**Mean nearest-neighbour distance and estimated Vickers hardness for a set of crystals of space group Amm2**

We report calculated mean nearest-neighbour distance and estimated Vickers hardness for 15 crystals of space group Amm2. Calculations used r2SCAN in VASP.

```
crystal    mean nearest-neighbour distance (Å)  estimated Vickers hardness (GPa)
AlB3N4                                    1.60                              33.9
B4AsP3                                    1.97                              24.8
B4SbP3                                    1.99                              21.0
GaB3Sb4                                   2.33                               9.6
Si5GeSn2                                  2.42                               7.8
Ga4SbP3                                   2.40                               7.4
AlGa3SbP3                                 2.40                               7.2
Si3Ge5                                    2.40                               7.1
Al4As3P                                   2.42                               7.1
SiGe7                                     2.43                               6.2
AlIn3SbP3                                 2.50                               5.1
Al3GaSb4                                  2.67                               5.0
In4As3P                                   2.60                               4.6
In4SbP3                                   2.59                               4.5
GaIn3Sb4                                  2.75                               3.6
```

Among the listed crystals, estimated Vickers hardness is highest for AlB3N4 (33.9 GPa) and lowest for GaIn3Sb4 (3.6 GPa). The data show a general trend of mean nearest-neighbour distance falling with increasing estimated Vickers hardness. Si5GeSn2 deviates from this trend: its estimated Vickers hardness (7.8 GPa) exceeds that of Si3Ge5 (7.1 GPa), yet its mean nearest-neighbour distance (2.42 Å) is larger than that of Si3Ge5 (2.40 Å). Al3GaSb4 and In4SbP3 also depart from the trend. Al3GaSb4 has the higher estimated Vickers hardness (5.0 GPa against 4.5 GPa), but its mean nearest-neighbour distance is larger than that of In4SbP3 (2.67 Å against 2.59 Å). For the subset of 4 crystals that contain boron, the mean estimated Vickers hardness is 22.3 GPa. For the remaining crystals it is 6.0 GPa.